For 9 crystals that contain sodium, the table lists minimum direct gaps as calculated at the RPBE level in SIESTA. Before these calculations, I relaxed all structures with LDA. Unlike the other columns, the mean atomic mass is fixed by the formula.

```json
[
  {"crystal": "NaNbO3", "structure": "P4/mbm", "minimum direct gap (eV)": 2.078, "mean atomic mass (u)": 32.8},
  {"crystal": "NaNbO3", "structure": "Pnma", "minimum direct gap (eV)": 2.169, "mean atomic mass (u)": 32.8},
  {"crystal": "NaNbO3", "structure": "cubic perovskite", "minimum direct gap (eV)": 2.449, "mean atomic mass (u)": 32.8},
  {"crystal": "NaNbO3", "structure": "Pna2_1", "minimum direct gap (eV)": 2.345, "mean atomic mass (u)": 32.8},
  {"crystal": "NaAg2PS4", "structure": "I-42m", "minimum direct gap (eV)": 2.357, "mean atomic mass (u)": 49.7},
  {"crystal": "NaAg2AsS4", "structure": "I-42m", "minimum direct gap (eV)": 1.310, "mean atomic mass (u)": 55.2},
  {"crystal": "NaNbAg2S4", "structure": "I-42m", "minimum direct gap (eV)": 0.960, "mean atomic mass (u)": 57.5},
  {"crystal": "NaAg2SbS4", "structure": "I-42m", "minimum direct gap (eV)": 0.934, "mean atomic mass (u)": 61.1},
  {"crystal": "Na4Ag4TeSe2S", "structure": "I4mm", "minimum direct gap (eV)": 0.508, "mean atomic mass (u)": 70.1}
]
```

The minimum direct gap is largest for NaNbO3 (cubic perovskite) and smallest for Na4Ag4TeSe2S. Crystals with a larger minimum direct gap mostly have a lower mean atomic mass. NaAg2PS4 and NaNbO3 (P4/mbm) go against this: NaAg2PS4 has the larger minimum direct gap of the two (2.357 eV against 2.078 eV), yet its mean atomic mass is higher (49.7 u against 32.8 u). Down the group, the minimum direct gap drops steadily: NaAg2PS4 2.357 eV, NaAg2AsS4 1.310 eV, NaAg2SbS4 0.934 eV. Taking only the 5 crystals that contain sulfur, the mean minimum direct gap is 1.214 eV, compared with 2.260 eV for all other entries.